# Computed maximum shift of a host atom and gap between filled and empty levels for a set of fluorine vacancies

For 9 fluorine vacancies, the table gives the maximum shift of a host atom and gap between filled and empty levels as calculated with r2SCAN. The calculations were run in the unnamed plane-wave code.

| crystal | crystal structure | defect | max. shift of a host atom (Å) | gap between filled and empty levels (eV) |
|---|---|---|---|---|
| K2SiF6 | Fm-3m | F vacancy, cell of 35 atoms | 0.057 | 2.233 |
| LiF | rock salt | F vacancy, cell of 53 atoms | 0.036 | 1.825 |
| LaOF | R-3m | F vacancy, cell of 23 atoms | 0.024 | 1.000 |
| MnF2 | P4_2/mnm | F vacancy, cell of 23 atoms | 0.159 | 0.707 |
| MgZn3F8 | Immm | F vacancy (site 1 of 3), cell of 35 atoms | 0.187 | 0.442 |
| La2SbClF2 | P4mm | F vacancy, cell of 23 atoms | 0.164 | 0.354 |
| KNiF3 | cubic perovskite | F vacancy, cell of 39 atoms | 0.087 | 0.000 |
| ZnF2 | Pbcn | F vacancy, cell of 23 atoms | 0.224 | 0.000 |
| CuGeF6 | P-1 | F vacancy (site 2 of 3), cell of 31 atoms | 0.498 | 0.000 |

In this table, a larger maximum shift of a host atom mostly goes along with a smaller gap between filled and empty levels. The F vacancy in KNiF3 and the F vacancy in MgZn3F8 are one counterexample. The maximum shift of a host atom of the F vacancy in MgZn3F8 (0.187 Å) is larger than that of the F vacancy in KNiF3 (0.087 Å), but the gap between filled and empty levels of the F vacancy in MgZn3F8 (0.442 eV) is larger than that of the F vacancy in KNiF3 (0.000 eV).